**The transverse speed of sound and Young's modulus of crystals that contain cobalt**

The following table gives calculated transverse speed of sound and Young's modulus for 12 crystals that contain cobalt. The calculations used PET-OMat-S as implemented in UPET.

```
crystal      structure  transverse speed of sound (km/s)  Young's modulus (GPa)
Fe6CoPd           Amm2                               2.9                    188
Co4Cu5Pt3         Pmm2                               2.1                    154
Al5Co3Rh2        P-6m2                               2.3                     90
Al3CoPtIr         P4mm                               2.3                    158
Co7Ir             Fmmm                               2.9                    236
CoNi2        CdI2 type                               3.3                    252
Co4GeSn         Pmc2_1                               2.6                    169
TaCoIrRu          Pmmm                               3.0                    362
MnCo2Ge        Heusler                               3.2                    235
MnCoNi3Pd3       P-4m2                               2.7                    181
Fe2Co3Cu3        P-4m2                               2.8                    182
Mn3Co2RuGe6       Cmmm                               3.4                    214
```

The Young's modulus is highest for TaCoIrRu, with 362 GPa, and lowest for Al5Co3Rh2, with 90 GPa. Crystals with a higher transverse speed of sound generally have a higher Young's modulus as well. Take Mn3Co2RuGe6 and TaCoIrRu. The transverse speed of sound of Mn3Co2RuGe6 is higher, 3.4 km/s against 3.0 km/s, but its Young's modulus, 214 GPa, is lower than that of TaCoIrRu, 362 GPa. Of the entries, 3 contain iridium. Their Young's modulus averages 252 GPa, against 185 GPa for the others.